**Calculated values of Fermi velocity and density of states near the Fermi level for crystals that contain silver**

This table holds calculated values, not measured ones: the Fermi velocity and density of states near the Fermi level of 11 crystals that contain silver, obtained with revPBE in FLEUR MaX-R8.1. All structures come from an earlier relaxation with PBEsol. Unlike the other columns, the mean atomic mass follows from the formula alone.

```
crystal    structure  mean Fermi velocity (×10⁵ m/s)  DOS within 0.2 eV of the Fermi level (states/eV per atom)  mean atomic mass (u)
AlAg          P4/mmm                           9.142                                                      0.368                 67.43
AlAg          P4/nmm                           8.840                                                      0.381                 67.43
TiAg          P4/nmm                           4.016                                                      0.454                 77.87
MgAg3     Cu3Au type                          12.741                                                      0.282                 86.98
CoAg3           Cmmm                           4.519                                                      0.708                 95.64
MgGaAgPt       F-43m                          10.489                                                      0.310                 99.24
AgSn          P4/mmm                          11.804                                                      0.367                113.29
GaAgAu2        F-43m                           9.190                                                      0.355                142.88
AgIr            Cmmm                           3.912                                                      1.026                150.05
InAgAu2        F-43m                          13.354                                                      0.266                154.16
AgAu2Pt        F-43m                           9.158                                                      0.320                174.22
```

The highest Fermi velocity in the table belongs to InAgAu2, at 13.354 ×10⁵ m/s, and the lowest to AgIr, at 3.912 ×10⁵ m/s. As a tendency, the density of states near the Fermi level falls as the Fermi velocity rises in this table. Compare AgSn with AgAu2Pt. Although AgSn has the higher Fermi velocity, 11.804 ×10⁵ m/s against 9.158 ×10⁵ m/s, its density of states near the Fermi level of 0.367 states/eV per atom is higher than that of AgAu2Pt, 0.320 states/eV per atom.